**Crystals of space group P31m: longitudinal speed of sound, lattice parameter a and estimated Vickers hardness**

The table below lists the longitudinal speed of sound, lattice parameter a and estimated Vickers hardness of 9 crystals of space group P31m, all calculated with SevenNet-0 in SevenNet.

| crystal | longitudinal speed of sound (km/s) | a (Å) | estimated Vickers hardness (GPa) |
|---|---|---|---|
| Al5GaAs3P3 | 6.133 | 6.876 | 5.08 |
| Al5GaAs2N4 | 6.050 | 5.957 | 5.37 |
| Al3GaIn2P6 | 5.829 | 6.919 | 4.86 |
| Al3GaIn2P5N | 5.683 | 6.678 | 4.58 |
| Al3In3SbAs3P2 | 4.488 | 7.279 | 3.42 |
| GaIn5As2N4 | 4.255 | 6.524 | 3.56 |
| Al3In3Sb2As3P | 4.154 | 7.449 | 2.92 |
| In6SbAs2P3 | 3.720 | 7.497 | 2.76 |
| In6Sb2AsP3 | 3.430 | 7.577 | 2.12 |

As a rule, though not without exceptions, the crystals whose longitudinal speed of sound is higher are also those whose estimated Vickers hardness is higher. Not every pair follows the trend. Compare Al5GaAs3P3 and Al5GaAs2N4: the longitudinal speed of sound is 6.133 km/s for Al5GaAs3P3 and 6.050 km/s for Al5GaAs2N4, while the estimated Vickers hardness is 5.08 GPa and 5.37 GPa, so here the estimated Vickers hardness is lower for the crystal whose longitudinal speed of sound is higher. As for the longitudinal speed of sound, the two ends of the range are marked by Al5GaAs3P3 with 6.133 km/s and by In6Sb2AsP3 with 3.430 km/s.